### Point defects in crystals that contain boron: gap between filled and empty levels, defect formation energy and maximum atomic spin moment

The table holds 7 point defects in crystals that contain boron with their gap between filled and empty levels, defect formation energy and maximum atomic spin moment, all calculated with PBE using Quantum ESPRESSO.

| crystal | crystal structure | defect | gap between filled and empty levels (eV) | defect formation energy (eV) | max. spin moment of an atom (μB) |
|---|---|---|---|---|---|
| CsBe2BO3F2 | R32 | B vacancy, cell of 35 atoms | 0.00 | 11.4 | 0.7 |
| AlB4P5 | Cm | P vacancy (site 4 of 5), cell of 29 atoms | 0.00 | 5.0 | 0.1 |
| GaB5As6 | Cm | As vacancy (site 4 of 6), cell of 35 atoms | 0.00 | 4.9 | 0.2 |
| AlB2N3 | Cmc2_1 | N interstitial, cell of 49 atoms | 0.88 | 4.3 | 0.3 |
| Al2GaBN4 | Aem2 | N interstitial, cell of 33 atoms | 1.08 | 4.0 | 0.3 |
| B3PN2 | Cm | P vacancy (site 2 of 2), cell of 35 atoms | 0.19 | 2.1 | 0.1 |
| Al5BP6 | Cm | H interstitial, cell of 37 atoms | 0.32 | 0.2 | 0.2 |

Crystals with a larger gap between filled and empty levels mostly have a lower defect formation energy, though not in every case. I note the N interstitial in AlB2N3 as an exception. Against the P vacancy in B3PN2, it has the larger gap between filled and empty levels (0.88 eV against 0.19 eV), while its defect formation energy is higher (4.3 eV against 2.1 eV). The 3 crystals that contain nitrogen have a mean gap between filled and empty levels of 0.72 eV, the others one of 0.08 eV. These are neutral defects, and their energies assume atoms are exchanged with the pure elements.